## Computed change in volume per atom, distance to the site's neighbours and substitution energy of cadmium-doped crystals

For 12 cadmium-doped crystals, the change in volume per atom, distance to the site's neighbours and substitution energy given here come from PET-OMat-S calculations run in UPET 0.3.1.

```
crystal,crystal structure,defect,change in volume (%),mean distance to neighbours (Å),substitution energy (eV)
InTl,R-3m,"Cd-doped, cell of 32 atoms",-0.436,3.3914,0.0
Al5GaAs6,P3m1,"Cd-doped, cell of 48 atoms",0.820,2.5978,0.9
Al2NiAgRu,I4mm,"Cd-doped, cell of 25 atoms",0.948,2.9135,0.0
Al4InSb5,R3m,"Cd-doped, cell of 30 atoms",0.970,2.8265,0.5
Ba3In2O5F2,I4/mmm,"Cd-doped, cell of 24 atoms",1.054,2.1942,2.5
Ga2AsP,P3m1,"Cd-doped, cell of 36 atoms",1.141,2.5922,1.0
LiAg2,P-3m1,"Cd-doped, cell of 27 atoms",1.528,2.8886,0.0
MgHfB4,Pmmm,"Cd-doped, cell of 24 atoms",1.530,2.5763,2.5
ZnS,P6_3mc,"Cd-doped, cell of 32 atoms",1.665,2.5108,0.5
Ga5In3N8,P3m1,"Cd-doped, cell of 48 atoms",1.849,2.2618,2.7
AlGaO3,R3c,"Cd-doped, cell of 40 atoms",2.402,2.2700,3.5
GaAl3N4,Cm,"Cd-doped, cell of 32 atoms",2.609,2.1913,3.5
```

Crystals with a larger distance to the site's neighbours mostly have a lower substitution energy, though not without exception. The tendency does not hold for Cd-doped Ga2AsP and Cd-doped ZnS. With a larger distance to the site's neighbours (2.5922 Å against 2.5108 Å), Cd-doped Ga2AsP still has a higher substitution energy (1.0 eV against 0.5 eV). Cd-doped AlGaO3 and Cd-doped Ba3In2O5F2 likewise break the trend. The distance to the site's neighbours of Cd-doped AlGaO3 is larger, at 2.2700 Å compared with 2.1942 Å, whereas its substitution energy is higher: 3.5 eV against 2.5 eV for Cd-doped Ba3In2O5F2. Each defect is neutral, and atoms that are added or removed are exchanged with the pure elements.